Crystals that contain titanium: density and volume per atom

The rows hold 10 crystals that contain titanium. Their density and volume per atom are calculated values, obtained with MACE-MPA-0 in MACE 0.3.16. The mean atomic mass is not a calculated result. It follows from the formula.

| crystal | structure | density (g/cm³) | volume per atom (Å³) | mean atomic mass (u) |
|---|---|---|---|---|
| Ti2Al3Co | Pmm2 | 4.39 | 14.838 | 39.27 |
| TiCoO3 | R-3 | 4.83 | 10.652 | 30.96 |
| ScTi3O4 | Cmmm | 5.08 | 10.325 | 31.57 |
| Ti3Al4Co3Cu2 | C222 | 5.61 | 13.701 | 46.28 |
| Ti3Nb | Fm-3m | 5.69 | 17.253 | 59.13 |
| ZrTiSiGe | Pmmm | 5.77 | 17.244 | 59.95 |
| Ti2Ru | antifluorite | 6.10 | 17.872 | 65.60 |
| HfTi5N6 | P-6m2 | 7.06 | 9.841 | 41.82 |
| HfTi2TaSi4 | Pmm2 | 7.54 | 15.616 | 70.94 |
| TiNb7N8 | Pmmm | 7.78 | 10.808 | 50.64 |

Sort the rows by mean atomic mass, and the density mostly rises along with it. Ti3Nb breaks the tendency. With 59.13 u, its mean atomic mass is higher than the 41.82 u of HfTi5N6. Its density of 5.69 g/cm³ is lower than the 7.06 g/cm³ of HfTi5N6. Ti3Nb has heavier atoms than HfTi5N6 and is still less dense. The larger volume per atom of Ti3Nb accounts for this: 17.253 Å³ against 9.841 Å³. Ti2Ru and TiNb7N8 likewise go against the tendency. With 65.60 u, Ti2Ru has the higher mean atomic mass of the two. TiNb7N8 has 50.64 u. Yet the density of Ti2Ru, 6.10 g/cm³, is lower than that of TiNb7N8, 7.78 g/cm³. The density of Ti2Ru is below that of TiNb7N8, though Ti2Ru has the heavier atoms. Each atom of Ti2Ru takes 17.872 Å³, against 10.808 Å³. Since density is mean atomic mass divided by volume per atom, that is the whole reason.